In the table below, 8 nitrogen-doped crystals are listed together with their maximum atomic spin moment and gap between filled and empty levels, which were calculated with PBE using CP2K. All calculations were performed on structures previously relaxed with PBEsol.

```json
[
  {"crystal": "SiO2", "crystal structure": "P4_2/mnm", "defect": "N-doped, cell of 24 atoms", "max. spin moment of an atom (μB)": 0.881, "gap between filled and empty levels (eV)": 0.917},
  {"crystal": "VPbO3", "crystal structure": "P4mm", "defect": "N-doped, cell of 30 atoms", "max. spin moment of an atom (μB)": 0.985, "gap between filled and empty levels (eV)": 0.254},
  {"crystal": "TiSi3O8", "crystal structure": "Immm", "defect": "N-doped, cell of 36 atoms", "max. spin moment of an atom (μB)": 0.880, "gap between filled and empty levels (eV)": 0.966},
  {"crystal": "BaSrTi2O6", "crystal structure": "Amm2", "defect": "N-doped, cell of 30 atoms", "max. spin moment of an atom (μB)": 0.804, "gap between filled and empty levels (eV)": 0.618},
  {"crystal": "GeO2", "crystal structure": "I4_1/amd", "defect": "N-doped, cell of 30 atoms", "max. spin moment of an atom (μB)": 0.832, "gap between filled and empty levels (eV)": 1.411},
  {"crystal": "NiO", "crystal structure": "R-3m", "defect": "N-doped, cell of 28 atoms", "max. spin moment of an atom (μB)": 1.395, "gap between filled and empty levels (eV)": 0.019},
  {"crystal": "ZrSi3O8", "crystal structure": "C2", "defect": "N-doped, cell of 24 atoms", "max. spin moment of an atom (μB)": 0.908, "gap between filled and empty levels (eV)": 0.962},
  {"crystal": "Ga3PO7", "crystal structure": "R3m", "defect": "N-doped, cell of 33 atoms", "max. spin moment of an atom (μB)": 0.555, "gap between filled and empty levels (eV)": 0.000}
]
```

No consistent connection is found between the maximum atomic spin moment and the gap between filled and empty levels of the crystals listed. A mean gap between filled and empty levels of 0.948 eV is found for the 3 crystals that contain silicon, compared with 0.460 eV for the rest. The gap between filled and empty levels ranges from 0.000 eV for N-doped Ga3PO7 to 1.411 eV for N-doped GeO2.